Minimum direct gap and formation energy of crystals that contain tin

This table covers 15 crystals that contain tin and gives minimum direct gap and formation energy for each. The values come from PBE calculations run in CP2K.

\begin{tabular}{lrrr}
\hline
crystal & structure & minimum direct gap (eV) & formation energy (eV/atom) \\
\hline
SiSnC3 & R3m & 0.307 & 0.8529 \\
Si4Ge3Sn & R3m & 0.174 & 0.1001 \\
Si10GeSn & Cm & 0.501 & 0.0656 \\
Si6SnC7 & I-4m2 & 1.370 & -0.0454 \\
SnPbTeS & R3m & 0.207 & -0.3923 \\
SnPb4S5 & R-3m & 0.259 & -0.5271 \\
SnC3O8 & C2 & 2.415 & -0.8640 \\
Zn2CdSnO4 & Pm & 1.742 & -1.1741 \\
Ca2SnPbO6 & I4/m & 0.865 & -1.8186 \\
TiSnO4 & Cmmm & 1.490 & -2.1850 \\
Ti2SnPbO6 & R32 & 1.130 & -2.2012 \\
Zr2HfSn3O9 & Cmmm & 1.756 & -2.3845 \\
HfSnO4 & C2/m & 2.682 & -2.4880 \\
Sr3HfSnO7 & I4mm & 2.945 & -2.7514 \\
K2MgSnF6 & C2/m & 3.100 & -2.7706 \\
\hline
\end{tabular}

At the top for formation energy stands SiSnC3, with 0.8529 eV/atom. At the bottom stands K2MgSnF6, with −2.7706 eV/atom. Sort the rows by minimum direct gap, and the formation energy mostly falls. Compare SnC3O8 with Ti2SnPbO6. The minimum direct gap is 2.415 eV for SnC3O8 and 1.130 eV for Ti2SnPbO6. The formation energy is −0.8640 eV/atom and −2.2012 eV/atom. So SnC3O8 has the larger minimum direct gap and yet the higher formation energy. The 4 crystals that contain silicon have a mean formation energy of 0.2433 eV/atom. The others average −1.7779 eV/atom.